# Distance to the site's neighbours and density of states near the Fermi level in point defects in crystals that contain tin

Here we compare 9 point defects in crystals that contain tin. We calculate their distance to the site's neighbours and density of states near the Fermi level with PBEsol, using VASP 6.6.1.

| crystal | crystal structure | defect | mean distance to neighbours (Å) | DOS within 0.4 eV of the Fermi level (states/eV per atom) |
|---|---|---|---|---|
| ThCoSn | P-62m | In-doped, cell of 27 atoms | 3.070 | 0.5 |
| Mn3Sn | P6_3/mmc | 16.7% Pb | 2.736 | 1.1 |
| NiCuAgSn | F-43m | Bi-doped, cell of 32 atoms | 2.746 | 0.4 |
| Si2GeSnC2 | P3m1 | Bi-doped, cell of 24 atoms | 2.407 | 0.1 |
| Si2GeSn | P3m1 | 25% Bi | 2.690 | 0.2 |
| CdAuSn2 | P-3m1 | In-doped, cell of 36 atoms | 3.037 | 0.4 |
| SiGeSn | P-3m1 | P-doped, cell of 24 atoms | 2.465 | 0.2 |
| Hf2SnC | P6_3/mmc | 6.25% Y | 2.403 | 0.3 |
| Si5Ge3Sn2 | R3m | 16.7% Sb | 2.580 | 0.2 |

The density of states near the Fermi level and the distance to the site's neighbours mostly go up together in this table. Mn3Sn with 16.7% Pb and In-doped CdAuSn2 break the tendency. The density of states near the Fermi level is higher for Mn3Sn with 16.7% Pb (1.1 states/eV per atom, against 0.4 states/eV per atom), while the distance to the site's neighbours is smaller for Mn3Sn with 16.7% Pb (2.736 Å, against 3.037 Å). The mean density of states near the Fermi level comes to 0.2 states/eV per atom for the 4 crystals that contain germanium, against 0.5 states/eV per atom for the rest.